Data set: mean nearest-neighbour distance, minimum direct gap and density of crystals of space group R-3m

For 9 crystals of space group R-3m, we report the mean nearest-neighbour distance, minimum direct gap and density as obtained from calculations with optB88-vdW, run in SIESTA 5.4.2. The mean atomic mass listed here follows from the formula and is therefore independent of the calculations.

| crystal | mean atomic mass (u) | mean nearest-neighbour distance (Å) | minimum direct gap (eV) | density (g/cm³) |
|---|---|---|---|---|
| GeBi2Te4 | 143.00 | 3.09 | 0.6 | 7.0 |
| RbLuS2 | 81.14 | 2.87 | 3.0 | 5.1 |
| Sr2NCl | 56.17 | 2.74 | 2.0 | 4.1 |
| RbTlO2 | 80.46 | 2.50 | 1.0 | 7.6 |
| RbScO2 | 40.61 | 2.34 | 3.7 | 4.6 |
| ZnSnN2 | 53.03 | 2.27 | 0.5 | 7.5 |
| InAlN2 | 42.45 | 2.17 | 1.9 | 6.4 |
| ZnGeN2 | 41.51 | 2.12 | 0.7 | 6.9 |
| ZnSiN2 | 30.37 | 2.01 | 2.8 | 5.7 |

Of all entries, RbScO2 has the largest minimum direct gap, at 3.7 eV, while ZnSnN2 has the smallest minimum direct gap, at 0.5 eV. A larger minimum direct gap mostly goes together with a lower density in this set, with some exceptions.

Set against Sr2NCl, RbLuS2 breaks the pattern: with 3.0 eV its minimum direct gap is larger than the 2.0 eV of Sr2NCl, but with 5.1 g/cm³ its density is higher than the 4.1 g/cm³ of Sr2NCl. For the 3 crystals that contain rubidium, the mean minimum direct gap comes to 2.6 eV, against 1.4 eV for the other entries.